Net spin moment per atom and density of states near the Fermi level, films with (001) faces

Listed here are 7 films with (001) faces and their net spin moment per atom and density of states near the Fermi level, each value calculated by VASP with r2SCAN+rVV10. Relaxation of the structures was done earlier, with PBEsol.

| crystal | crystal structure | film | net moment per atom (μB) | DOS within 0.2 eV of the Fermi level (states/eV per atom) |
|---|---|---|---|---|
| GdP(001) | rock salt | 14.1 Å | 3.50 | 0.06 |
| Fe4Co(001) | I4/mmm | 21.1 Å | 2.54 | 0.58 |
| MnFe2Co2(001) | Immm | 6.1 Å | 2.46 | 0.97 |
| FeRu(001) | Fd-3m | 5.5 Å | 1.70 | 1.17 |
| Cr5Se4O6(001) | – | 7 Å, Se at the surface | 0.75 | 0.41 |
| LaMnSi2(001) | Cmcm | 8.0 Å | 0.73 | 0.54 |
| Fe3RuSi4(001) | – | 9 Å, Ru at the surface | 0.46 | 0.62 |

The density of states near the Fermi level of FeRu(001), 1.17 states/eV per atom, is the highest in the table. That of GdP(001), 0.06 states/eV per atom, is the lowest. Between net spin moment per atom and density of states near the Fermi level the table shows no evident link. Mean density of states near the Fermi level: 0.83 states/eV per atom for the 4 crystals that contain iron, 0.34 states/eV per atom for the others.